**Computed volume per atom and formation energy for crystals of space group P3m1**

This table holds calculated volume per atom and formation energy for 11 crystals of space group P3m1, obtained with MACE-MPA-0 in MACE.

```
crystal	volume per atom (Å³)	formation energy (eV/atom)
VGaGeC	15.417	0.2171
Co5Ru3	12.232	0.1229
InNi3CuAg	13.762	0.0809
Zr2NbSiC4	14.552	-0.0157
AlInBiAs	30.830	-0.0477
Sr3CaMg8	30.660	-0.1023
InCoAgPd3	16.142	-0.1132
TiMoCN	10.166	-0.6323
YNbN2	12.429	-1.2935
MgZnGeO3	13.570	-1.6949
TiSn3O8	28.708	-1.8310
```

The formation energy and the volume per atom did not appear to be related in any clear way here. AlInBiAs had the largest volume per atom, 30.830 Å³, and TiMoCN the smallest, 10.166 Å³.

The calculations gave no answer on whether each of these crystals can be made. Some have been described only on paper.